We report calculated band gap and surface energy for 18 films that contain oxygen. Calculations used PBE in CP2K.

```
crystal         crystal structure    film  band gap (eV)  surface energy (J/m²)
SiGeO4(110)                C222_1  15.2 Å            3.9                    0.9
LaScO3(001)                  Pnma   8.6 Å            3.5                    1.2
BiVO4(001)                 I4_1/a   5.9 Å            2.6                    0.3
GeSnO4(100)               P-42_1m   4.7 Å            2.5                    0.6
CaO(110)                rock salt  10.2 Å            2.3                    1.5
Ba2SO(11-20)                 P3m1   9.2 Å            2.1                    0.2
TiO2(101)                  rutile  12.5 Å            1.9                    1.0
ZrGeO4(010)                  Cmmm   6.8 Å            1.7                    0.8
TaNO(001)                    C2/m  12.9 Å            1.7                    1.1
LaTaSi2O8(100)              I-4m2   3.5 Å            1.6                    0.8
Bi2SeO2(101)               I4/mmm   7.5 Å            1.6                    0.4
SrBiBrO2(100)                Cmcm  11.7 Å            1.4                    0.8
Y2Te2O(11-20)               P-6m2   8.0 Å            0.9                    0.2
TiGeO4(010)                  Cmmm   9.6 Å            0.7                    1.0
CdO(001)                rock salt   7.2 Å            0.0                    0.5
In2CO(11-20)                  R3m   5.5 Å            0.0                    1.0
MoSiO4(100)                  Cmmm  12.7 Å            0.0                    1.0
NbWO4(010)                   Cmmm   7.1 Å            0.0                    1.0
```

The 3 crystals that contain bismuth have a mean surface energy of 0.5 J/m², against 0.9 J/m² for the remainder. Within this table, surface energy does not follow band gap in any evident way.